Data brief on crystals that contain rhenium: density, formation energy and mean nearest-neighbour distance

The table holds calculated density, formation energy and mean nearest-neighbour distance for 9 crystals that contain rhenium. All runs used PBEsol in GPAW.

| crystal | structure | density (g/cm³) | formation energy (eV/atom) | mean nearest-neighbour distance (Å) |
|---|---|---|---|---|
| Re2W5 | C2/m | 19.9 | 0.080 | 2.6822 |
| ReW7 | P-4m2 | 19.4 | 0.098 | 2.5798 |
| Cr3Re7 | P3m1 | 17.6 | 0.175 | 2.6003 |
| Re6GePbC2 | P4/mmm | 17.1 | 0.617 | 2.2123 |
| HfVRe | Imma | 14.1 | −0.400 | 2.7290 |
| CoReGe2 | P2_1 | 12.0 | −0.075 | 2.3922 |
| V2AlRe | Heusler | 9.6 | −0.188 | 2.6087 |
| Be4GaRe | F-43m | 8.2 | −0.047 | 2.2790 |
| Ba2CaReS6 | I4/m | 4.8 | −1.296 | 2.5364 |

I see a tendency for a higher density to go with a higher formation energy. It is not without exceptions. Re2W5 and Re6GePbC2 do not fit the tendency. With 19.9 g/cm³ against 17.1 g/cm³, Re2W5 has the higher density, while its formation energy of 0.080 eV/atom is lower than the 0.617 eV/atom of Re6GePbC2. The highest formation energy in the table belongs to Re6GePbC2, at 0.617 eV/atom, and the lowest to Ba2CaReS6, at −1.296 eV/atom.